Change in volume per atom and distance to the site's neighbours of point defects in crystals that contain iron

We calculated the change in volume per atom and distance to the site's neighbours of 18 point defects in crystals that contain iron with MEAM, running the calculations in LAMMPS 22 Jul 2025. The table gathers the results.

```
crystal    crystal structure                                           defect  change in volume (%)  mean distance to neighbours (Å)
FeCo               CsCl type                       Cr-doped, cell of 32 atoms                -0.346                            2.442
MnFe2Co                 P2/m                                         12.5% Ni                -0.202                            2.451
Fe5Co                   Cmmm                                           25% Ni                 0.119                            2.458
Mn2FeCo                 P4mm                                         12.5% Ni                 0.126                            2.462
MnFe3                   Cmmm                                         11.1% Co                -0.395                            2.472
Fe5Co3                 Im-3m                       Mn-doped, cell of 32 atoms                 0.071                            2.482
Fe9Co7                 Pm-3m                                         5.56% Mn                 0.091                            2.483
Fe4Co                   R-3m                                         14.3% Mn                 0.177                            2.486
FeNi3             Cu3Au type                       Cr-doped, cell of 32 atoms                -0.083                            2.500
MnFe3Ni12             P4/mmm                                         4.17% Co                -0.026                            2.516
MnFeNi2               P4/mmm                                           25% Co                -0.670                            2.520
FeNi6                   R-3m                                         4.17% Mn                 0.439                            2.521
Fe2Ni                 I4/mmm  5.56% Cr, −2% biaxial strain in the (001) plane                 0.102                            2.526
MnFe3Ni4              I4/mmm                                         16.7% Cr                -0.202                            2.526
Fe2Co3Ni3               Pmmm                                         16.7% Mn                 0.565                            2.527
Fe2Ni3                  R-3m                                         16.7% Mn                 1.313                            2.537
Fe                       fcc                                         12.5% Co                -0.775                            2.547
Fe3Ni2                P4/mmm                                           25% Co                -0.225                            2.549
```

It is worth checking whether distance to the site's neighbours and change in volume per atom are related. In this table they show no clear connection. Splitting the table helps here. Crystals that contain nickel, 9 in all, average 2.525 Å in distance to the site's neighbours, and the rest average 2.476 Å.